This table gives calculated substitution energy, maximum gap near the Fermi level, distance to the site's neighbours and change in volume per atom for 9 point defects in crystals that contain oxygen. The method is PBE, and the program is VASP.

```
crystal	crystal structure	defect	substitution energy (eV)	max. gap near the Fermi level (eV)	mean distance to neighbours (Å)	change in volume (%)
AlGa3O6	R3	Si-doped, cell of 40 atoms	2.9	2.7	1.84	1.023
Ga2O3	R-3c	Si-doped, cell of 40 atoms	-0.3	2.2	1.85	0.252
MgZn2CdO4	P3m1	N-doped, cell of 32 atoms	4.5	0.4	1.99	-0.110
MgTa2O6	P4_2/mnm	Nb-doped, cell of 36 atoms	0.6	2.7	2.00	-0.062
NiWO4	P2/c	Ga-doped, cell of 24 atoms	-1.8	0.6	2.02	0.275
Sc2Si2O7	C2/m	Ti-doped, cell of 33 atoms	2.3	3.4	2.09	-0.813
Ba2HfTiO6	Fm-3m	Zr-doped, cell of 40 atoms	0.4	2.4	2.11	0.296
AlGaO3	R3c	Pb-doped, cell of 40 atoms	4.3	1.7	2.30	3.207
LaCuSeO	P4/nmm	As-doped, cell of 32 atoms	1.1	1.4	2.43	0.233
```

The substitution energy does not follow the change in volume per atom in any clear way within this set. The substitution energy ranges from -1.8 eV for Ga-doped NiWO4 to 4.5 eV for N-doped MgZn2CdO4.

All defects are taken as neutral. Their energies are given for atoms exchanged with the pure elements.